Crystals of four elements: minimum direct gaps

For 18 crystals of four elements, the minimum direct gaps were calculated at the PW91 level using FLEUR MaX-R8.1. The results are collected in the following table. Structural relaxation was carried out separately, with PBEsol, prior to these calculations. The mean atomic mass follows from the formula alone and is not computed.

```
crystal      structure  minimum direct gap (eV)  mean atomic mass (u)
KLiAgI3           Pmm2                    2.587                 89.10
TaCu3Se3S          R3m                    2.070                 80.07
MgGaSe2I          P2/m                    0.686                 75.77
Hf2Sn2SeS7          P1                    0.326                 74.82
HfTiPb2O6        Fm-3m                    2.584                 73.68
GaInAsP           Pmm2                    0.286                 72.61
LuScInN3          Imm2                    1.532                 62.79
Sr3LaTa3O12        R3m                    3.337                 59.82
Ba2TaAlO6        Fm-3m                    3.700                 57.86
LiTa2AgO6          R32                    2.049                 57.27
LaAl2BiO6        Fm-3m                    2.259                 49.78
ScGa2InN4        P-42m                    1.888                 44.41
Ca6P2TeC        P4/mmm                    0.191                 44.20
LuAlGa2O6           R3                    3.396                 43.74
Li2NbBiO6          R-3                    1.716                 41.18
YSc4InN6          C2/m                    1.510                 38.97
ScAl2InN4         P4mm                    0.812                 33.72
SrCaTi2O6       P4/mmm                    2.189                 31.94
```

Plotting the minimum direct gap against the mean atomic mass for these entries gives no recognizable trend. Reading down the minimum direct gap column, the largest value is that of Ba2TaAlO6, 3.700 eV, and the smallest value is that of Ca6P2TeC, 0.191 eV.